With PBEsol in the unnamed code, the volume per atom, formation energy and minimum optical phonon frequency were calculated for 8 crystals that contain mercury. The table collects the results. Of the listed quantities, only the mean atomic mass is not a calculated result, since the formula fixes it.

| crystal | volume per atom (Å³) | formation energy (eV/atom) | mean atomic mass (u) | min. optical phonon at Γ (cm⁻¹) |
|---|---|---|---|---|
| Cu2HgSnSe4 (I-42m) | 24.13 | −0.2568 | 95.28 | 36.16 |
| BaMg2Hg3O6 (C2/m) | 15.89 | −1.5623 | 73.64 | 30.18 |
| GaAgHg2Te4 (I-42m) | 32.10 | −0.1843 | 136.15 | 24.80 |
| HgS (wurtzite) | 25.37 | −0.1985 | 116.33 | 24.51 |
| Zn2HgTe3 (P6_3mc) | 30.02 | −0.2873 | 119.02 | 17.45 |
| Cd2Hg2TeSe3 (Pm) | 29.89 | −0.3478 | 123.81 | 15.99 |
| Hg5TeSe4 (I-4m2) | 29.94 | −0.1872 | 144.64 | 15.26 |
| Hg3As2 (Pn-3m) | 26.44 | 0.3051 | 150.32 | −42.32 |

Across the table, a lower mean atomic mass is mostly found in crystals whose minimum optical phonon frequency is higher. One exception is GaAgHg2Te4: its minimum optical phonon frequency is higher than that of Zn2HgTe3 (24.80 cm⁻¹ against 17.45 cm⁻¹), yet its mean atomic mass is higher, at 136.15 u against 119.02 u. In the phonon table, negative frequencies stand for imaginary ones. An imaginary frequency means the structure is not stable in this form. As with any set of calculations of this kind, it remains open whether every crystal can be made. Some are known only on paper.